The 8 sheets that contain arsenic considered here were each calculated with LDA, using GPAW, and their ionisation energy and minimum direct gap are collected in the table. The geometries were taken from an earlier relaxation with PBE+D3(BJ).

| crystal | form | ionisation energy (eV) | minimum direct gap (eV) |
|---|---|---|---|
| SbAsTe2Se | 3 layers | 4.978 | 0.49 |
| As2Se3 | 3 layers | 5.267 | 1.03 |
| As2O3 | 2 layers | 6.009 | 3.56 |
| SbAsTe2S | single layer | 5.119 | 0.91 |
| Si3As2O9 | 2 layers | 6.565 | 5.08 |
| AsPS3 | 4 layers | 5.526 | 1.93 |
| GeAsSe | 2 layers | 5.787 | 1.61 |
| BiAsN2F2 | 2 layers | 6.350 | 2.19 |

The ionisation energy ranges from 4.978 eV for SbAsTe2Se to 6.565 eV for Si3As2O9. For most pairs of crystals in the table, the one with the larger minimum direct gap also has the higher ionisation energy. As2O3 and BiAsN2F2 go against this tendency. As2O3 has the larger minimum direct gap of the two (3.56 eV against 2.19 eV). Yet its ionisation energy is lower: 6.009 eV against 6.350 eV. Crystals that contain selenium, 3 in number, show a mean ionisation energy of 5.344 eV, while the others show 5.914 eV.